# Computed volume per atom and density of crystals that contain hydrogen

Listed here are 8 crystals that contain hydrogen together with their volume per atom and density. The calculations used SevenNet-l3i5+D3(BJ) as implemented in SevenNet. Unlike the other columns, the mean atomic mass needs no calculation beyond the formula.

\begin{tabular}{lrrr}
\hline
crystal & volume per atom (Å³) & mean atomic mass (u) & density (g/cm³) \\
\hline
RbNaHI (P4mm) & 33.18 & 59.09 & 3.0 \\
EuH2 (Pnma) & 12.91 & 51.33 & 6.6 \\
InAgH4O4 (P2/m) & 10.14 & 29.07 & 4.8 \\
YAgH4O4 (P2/m) & 10.59 & 26.48 & 4.2 \\
NaAs3H2O9 (P-1) & 11.77 & 26.25 & 3.7 \\
CuH2SO5 (P-1) & 9.83 & 19.74 & 3.3 \\
H8C9S (P2\_1/c) & 9.90 & 8.23 & 1.4 \\
H2O (Cmc2\_1) & 9.64 & 6.00 & 1.0 \\
\hline
\end{tabular}

On the whole, volume per atom follows mean atomic mass: where the mean atomic mass is higher, the volume per atom tends to be larger. Compare InAgH4O4 with NaAs3H2O9. InAgH4O4 has the higher mean atomic mass, 29.07 u against 26.25 u, and still its volume per atom of 10.14 Å³ is smaller than the 11.77 Å³ of NaAs3H2O9.